### Table of substitution energy and change in volume per atom for point defects in crystals that contain indium

We calculated the substitution energy and change in volume per atom of 11 point defects in crystals that contain indium with MACE-MPA-0 in MACE 0.3.16. The table collects the results.

| crystal | crystal structure | defect | substitution energy (eV) | change in volume (%) |
|---|---|---|---|---|
| Al4GaInN6 | P3m1 | Ge-doped, cell of 36 atoms | 2.77 | 1.031 |
| Ga2In6As7P | Pm | Si-doped, cell of 32 atoms | 1.02 | -0.488 |
| InTlTe2 | I4/mcm | Hg-doped, cell of 32 atoms | 0.85 | 0.671 |
| In4SbAs2P | R3m | Si-doped, cell of 32 atoms | 0.65 | -1.950 |
| In2O3 | R-3c | Be-doped, cell of 30 atoms | 0.47 | -1.807 |
| Ga2InSb2As | I-4m2 | Sn-doped, cell of 30 atoms | 0.32 | 0.162 |
| InSb | zinc blende | Pt-doped, cell of 32 atoms | -0.01 | -2.217 |
| Nb2InC | P6_3/mmc | Al-doped, cell of 32 atoms | -0.21 | -1.147 |
| YScInN3 | Imm2 | Hf-doped, cell of 30 atoms | -0.75 | -1.567 |
| InAlN2 | P3m1 | O-doped, cell of 36 atoms | -2.56 | 0.540 |
| Sc4InN5 | C2/m | O-doped, cell of 30 atoms | -3.06 | -0.396 |

The substitution energy ranges from -3.06 eV for O-doped Sc4InN5 to 2.77 eV for Ge-doped Al4GaInN6. No clear relation between substitution energy and change in volume per atom appears in these data. The 3 crystals that contain gallium have a mean substitution energy of 1.37 eV, the others one of -0.58 eV.

Only neutral defects are treated, and atoms are exchanged with the pure elements.